# Volume per atom and density for a set of crystals that contain hydrogen

This section reports the volume per atom and density of 17 crystals that contain hydrogen. The values were computed at the PBE level using the unnamed code. The mean atomic mass requires no calculation of the crystal. It is fixed by the composition.

```
crystal    structure  volume per atom (Å³)  density (g/cm³)  mean atomic mass (u)
CaH8            Cmm2                 14.71             0.60                   5.3
Na2H5         I4/mmm                 14.71             0.82                   7.3
MgH2     cubic Laves                  8.75             1.67                   8.8
MgB2H         P6/mmm                  8.37             2.33                  11.7
TiMnH6         Fm-3m                 10.11             2.23                  13.6
AlH             Fmmm                 14.23             1.63                  14.0
ZrH2          P4/mmm                  9.40             5.49                  31.1
SnH2          I4/mmm                 13.07             5.11                  40.2
HfH3Cl         P-3m1                 12.28             5.87                  43.4
OsH3        P6_3/mmc                  5.84            13.73                  48.3
LaH        rock salt                 18.24             6.37                  70.0
Zr2SbH         P-6m2                 17.71             7.16                  76.3
CsBi2H4       P4/mmm                 19.79             6.65                  79.3
Sn3H        P6_3/mmc                 22.73             6.52                  89.3
La4H            C2/m                 30.71             6.02                 111.3
Bi3H      Cu3Au type                 26.73             9.75                 157.0
Pt8H           P-3m1                 14.33            20.10                 173.5
```

The density ranges from 0.60 g/cm³ for CaH8 to 20.10 g/cm³ for Pt8H. Where the mean atomic mass is higher, the density is mostly higher too. The tendency does not hold for La4H and OsH3: La4H has the higher mean atomic mass, 111.3 u against 48.3 u, but a lower density, 6.02 g/cm³ against 13.73 g/cm³. Density is the mean atomic mass divided by the volume per atom. The atoms of La4H are heavier than those of OsH3. They also take up more room, with 30.71 Å³ against 5.84 Å³. The gain in volume is larger than the gain in mass, so La4H is the less dense of the two.